The table lists maximum zone-centre phonon frequency without LO shift and formation energy for 10 crystals that contain bismuth. All values were calculated with r2SCAN in the unnamed code.

| crystal | structure | max. phonon at Γ, no LO shift (cm⁻¹) | formation energy (eV/atom) |
|---|---|---|---|
| TiBiO3 | cubic perovskite | 527.2 | -2.12 |
| InBi2N3 | P-3m1 | 444.2 | 0.63 |
| CrBiO3 | R32 | 618.5 | -1.64 |
| SrBiSbO6 | P312 | 642.8 | -1.78 |
| TlBiO3 | Pbcm | 701.7 | -0.68 |
| ZnBiAsSe | R3m | 230.2 | -0.33 |
| Ga3BiAs2 | I-4m2 | 245.2 | -0.25 |
| TaNbBi2 | Imm2 | 206.0 | 0.40 |
| AlBiO3 | R3c | 742.4 | -2.26 |
| Al2BiAs | P3m1 | 345.3 | -0.23 |

The formation energy ranges from -2.26 eV/atom for AlBiO3 to 0.63 eV/atom for InBi2N3. As a rule, a higher formation energy comes with a lower maximum zone-centre phonon frequency without LO shift. The rule is not strict. The tendency does not hold for InBi2N3 and ZnBiAsSe. The formation energy is 0.63 eV/atom for InBi2N3 and -0.33 eV/atom for ZnBiAsSe. The maximum zone-centre phonon frequency without LO shift is 444.2 cm⁻¹ for InBi2N3 and 230.2 cm⁻¹ for ZnBiAsSe, so higher for InBi2N3.